# A table of calculated densities of states near the Fermi level for crystals that contain hafnium

Calculations with TPSS in VASP 6.6.1 gave the densities of states near the Fermi level for 14 crystals that contain hafnium, which are tabulated below. Structural relaxation had been performed beforehand with PBEsol. Values of the mean atomic mass were taken from the formula of each crystal rather than from the calculations.

<table>
<tr><th>crystal</th><th>structure</th><th>DOS within 0.2 eV of the Fermi level (states/eV per atom)</th><th>mean atomic mass (u)</th></tr>
<tr><td>ZrHf2C2N</td><td>I4mm</td><td>0.199</td><td>81.0</td></tr>
<tr><td>KLaHfNbO6</td><td>F-43m</td><td>0.246</td><td>54.5</td></tr>
<tr><td>Zr2HfCN2</td><td>P3m1</td><td>0.279</td><td>66.8</td></tr>
<tr><td>Hf2NbC2N</td><td>I4mm</td><td>0.283</td><td>81.3</td></tr>
<tr><td>Zr2HfWC4</td><td>Cm</td><td>0.291</td><td>74.1</td></tr>
<tr><td>HfSi2</td><td>Fddd</td><td>0.296</td><td>78.2</td></tr>
<tr><td>HfTi2N3</td><td>I4/mmm</td><td>0.359</td><td>52.7</td></tr>
<tr><td>Hf2Ti3N5</td><td>R-3m</td><td>0.376</td><td>57.1</td></tr>
<tr><td>Hf3NbN2</td><td>Amm2</td><td>0.378</td><td>109.4</td></tr>
<tr><td>ZrHfSiGe</td><td>Pmmm</td><td>0.422</td><td>92.6</td></tr>
<tr><td>Hf3MoN2</td><td>Amm2</td><td>0.457</td><td>109.9</td></tr>
<tr><td>HfTiGe2</td><td>Pmma</td><td>0.469</td><td>92.9</td></tr>
<tr><td>HfMo2</td><td>cubic Laves</td><td>0.519</td><td>123.5</td></tr>
<tr><td>Hf2Ni</td><td>I4/mcm</td><td>0.922</td><td>138.6</td></tr>
</table>

Among these crystals, the density of states near the Fermi level was highest for Hf2Ni, with 0.922 states/eV per atom, and lowest for ZrHf2C2N, with 0.199 states/eV per atom. In general, a higher density of states near the Fermi level went together with a higher mean atomic mass, although not in every case. The comparison of HfTi2N3 with ZrHf2C2N ran counter to this: a density of states near the Fermi level of 0.359 states/eV per atom against 0.199 states/eV per atom came with a mean atomic mass of 52.7 u against 81.0 u, so the mean atomic mass of HfTi2N3 was lower. A second deviation was observed for Hf2Ti3N5, whose density of states near the Fermi level of 0.376 states/eV per atom exceeded the 0.283 states/eV per atom of Hf2NbC2N, and whose mean atomic mass of 57.1 u was nonetheless lower than that of Hf2NbC2N (81.3 u).